Using ABINIT 10.8.3 and PBEsol, the elastic constant C13 and formation energy were calculated for 12 crystals that contain oxygen, as listed in the table below.

```
crystal    structure  C13 (GPa)  formation energy (eV/atom)
HfGeO4         I-4m2        140                      −2.571
ScGa2InO6      P-3m1        139                      −2.281
AlGaIn2O6      P-6m2        135                      −2.057
Li2MoGeO6        R-3        107                      −1.973
MgGeO2          R-3m         96                      −1.653
AlInO3           R3c         92                      −2.321
Ba2ZrSnO6     P4/mmm         84                      −2.830
Ba2ZrPbO6     P4/mmm         74                      −2.542
HfO2        P4_2/nmc         73                      −3.585
KNbO3            R3m         72                      −2.607
ZrO2        P4_2/nmc         65                      −3.506
Ta2PbO6        P-31m         59                      −2.581
```

- The formation energy mostly rises along with the elastic constant C13.
- HfGeO4 does not fit this tendency. Its elastic constant C13 is higher than that of MgGeO2 (140 GPa against 96 GPa), yet its formation energy is lower (−2.571 eV/atom against −1.653 eV/atom).
- With an elastic constant C13 of 74 GPa, Ba2ZrPbO6 is very close to HfO2 at 73 GPa. In formation energy, however, the two are well apart, at −2.542 eV/atom and −3.585 eV/atom.
- The elastic constant C13 ranges from 59 GPa for Ta2PbO6 up to 140 GPa for HfGeO4.